Calculated net spin moment per atom, bulk modulus, elastic constant C44 and band gap of crystals that contain manganese

The table below lists the net spin moment per atom, bulk modulus, elastic constant C44 and band gap of 16 crystals that contain manganese. All values were calculated with r2SCAN using the unnamed plane-wave code.

```
crystal                net moment per atom (μB)  bulk modulus (GPa)  C44 (GPa)  band gap (eV)
La2MnCdO6 (R-3)                           0.300              151.20      32.11           2.54
CaMnF6 (Fm-3m)                            0.375               64.67       9.61           3.51
MnZnF6 (Fm-3m)                            0.375               98.97      22.25           2.59
MgMnF6 (Fm-3m)                            0.375               87.01      25.84           3.03
SrMnF6 (Fm-3m)                            0.375               54.18       6.27           3.61
BaMnF6 (Fm-3m)                            0.375               45.11       4.42           3.61
Mn2ZnO6 (P-31m)                           0.444              163.99      45.74           0.00
MnGaInTe4 (I-4)                           0.714               28.58      20.81           0.93
MnNi2Sb (Heusler)                         1.077              148.53      78.37           0.00
MnNi2Sn (Heusler)                         1.116              152.49      94.17           0.00
MnFeNi6 (Fm-3m)                           1.366              201.26     150.46           0.00
MnPdSb (half-Heusler)                     1.408              102.74      40.15           0.00
MnCo2Sb (Heusler)                         1.500              180.79     113.61           0.00
Mn3CdGe2 (P6/mmm)                         1.530               72.38      57.22           0.00
Mn2N (P-31m)                              1.669              213.04     125.40           0.00
Mn4GeTe5 (R-3m)                           2.000               55.47      35.53           0.00
```

Crystals with a larger band gap tend to have a lower elastic constant C44. An exception is MgMnF6. Its band gap (3.03 eV) is larger than that of MnGaInTe4 (0.93 eV), while its elastic constant C44 (25.84 GPa) is higher than that of MnGaInTe4 (20.81 GPa). The 3 crystals that contain nickel have a mean elastic constant C44 of 107.67 GPa, while the others average 41.46 GPa.